The table below lists the effective electron mass, mean nearest-neighbour distance and minimum direct gap of 6 single layers that contain selenium, all calculated with PBE+D4 in CP2K.

| crystal | electron mass (mₑ) | mean nearest-neighbour distance (Å) | minimum direct gap (eV) |
|---|---|---|---|
| Al4TeSe2S | 0.464 | 2.435 | 1.55 |
| Ga4TeSe2S | 0.204 | 2.453 | 1.40 |
| Bi2TeSe2 | 0.108 | 2.941 | 1.28 |
| In4TeSe2S | 0.198 | 2.649 | 1.28 |
| Ga2TeSe | 0.156 | 2.510 | 1.24 |
| InBi2SbSe6 | 0.165 | 2.805 | 1.16 |

In this set, Bi2TeSe2 has the smallest effective electron mass, at 0.108 mₑ, and Al4TeSe2S the largest effective electron mass, at 0.464 mₑ. On the whole, crystals with a larger effective electron mass have a smaller mean nearest-neighbour distance, though the trend is not strict. This does not hold for In4TeSe2S and Ga2TeSe. The effective electron mass of In4TeSe2S is larger (0.198 mₑ against 0.156 mₑ), but its mean nearest-neighbour distance of 2.649 Å is larger than the 2.510 Å of Ga2TeSe. Taking only the 3 crystals that contain sulfur, the mean effective electron mass is 0.289 mₑ. For the others it is 0.143 mₑ.